## Films that contain palladium: work function and density of states near the Fermi level

The table below covers 15 films that contain palladium. The work function and density of states near the Fermi level in it were calculated with PBEsol, using VASP.

```
crystal         crystal structure                     film  work function (eV)  DOS within 0.2 eV of the Fermi level (states/eV per atom)
PdIr(11-20)                  R-3m                    9.5 Å                 5.0                                                        1.6
AlInPd16(001)                   –   8 Å, In at the surface                 5.1                                                        1.2
Co2Pd(001)                      –  12 Å, Co at the surface                 4.3                                                        1.1
MgPd3(111)             Cu3Au type                    6.8 Å                 4.8                                                        1.1
CoPd(100)                       –   8 Å, Pd at the surface                 4.6                                                        1.1
Pd8Mo(110)                 I4/mmm                   17.4 Å                 5.0                                                        0.9
FePd(110)                  P4/mmm                    9.4 Å                 4.7                                                        0.9
Ta5Ga9Pd6(100)                  –  10 Å, Pd at the surface                 4.7                                                        0.7
Pd7Se2(010)                P2_1/c                    8.0 Å                 5.0                                                        0.7
FePdSi4(11-20)               R-3m                    3.8 Å                 4.8                                                        0.5
Pd2As(10-10)                P-62m                    5.8 Å                 4.8                                                        0.5
MgIn2Pd3(110)                   –  14 Å, Mg at the surface                 4.4                                                        0.4
Pd3P(010)                       –   7 Å, Pd at the surface                 4.8                                                        0.4
PdSi(100)                    Pnma                   11.1 Å                 4.9                                                        0.4
PdPt5Ge3(010)                Amm2                   11.8 Å                 5.2                                                        0.3
```

Among these crystals, PdPt5Ge3(010) has the largest work function, 5.2 eV, while Co2Pd(001) has the smallest, 4.3 eV. Work function and density of states near the Fermi level don't seem to be connected in any clear way for these crystals.